Calculated maximum atomic spin moment and density of states near the Fermi level of films that contain ruthenium

Each row gives the maximum atomic spin moment and density of states near the Fermi level of one of 13 films that contain ruthenium, as calculated with r2SCAN in VASP 6.6.1. The crystal structures were relaxed beforehand with PBEsol.

| crystal | crystal structure | film | max. spin moment of an atom (μB) | DOS within 0.2 eV of the Fermi level (states/eV per atom) |
|---|---|---|---|---|
| CoRuSi2(001) | P2_1 | 9.2 Å | 0.61 | 0.396 |
| Mn2RuSi(110) | F-43m | 4.0 Å | 3.83 | 0.510 |
| Al4CoPtRu2(110) | P4/mmm | 4.2 Å | 1.50 | 0.631 |
| Fe3Ni5Ru2(110) | – | 9 Å, Ru at the surface | 2.97 | 0.667 |
| FePt2Ru(110) | – | 8 Å, Ru at the surface | 3.21 | 0.725 |
| Co5Ru(100) | C2/m | 12.2 Å | 1.95 | 0.794 |
| Co3Ni2Ru(110) | Pmmm | 8.1 Å | 2.00 | 0.999 |
| Co2Ru(001) | C2/m | 11.4 Å | 1.99 | 1.017 |
| FeRu2Sn(110) | Heusler | 4.3 Å | 3.07 | 1.037 |
| Co3Ru(0001) | P6_3/mmc | 6.0 Å | 1.87 | 1.045 |
| Co3IrRu2(100) | – | 9 Å, Ir at the surface | 1.85 | 1.053 |
| Co3IrRu(110) | I4mm | 7.4 Å | 2.03 | 1.078 |
| CoRu(11-20) | R-3m | 7.7 Å | 1.91 | 1.156 |

Here maximum atomic spin moment and density of states near the Fermi level vary without a clear connection. Maximum atomic spin moment ranges from 0.61 μB for CoRuSi2(001) to 3.83 μB for Mn2RuSi(110). The mean maximum atomic spin moment is 1.75 μB among the 9 crystals that contain cobalt and 3.27 μB among the rest.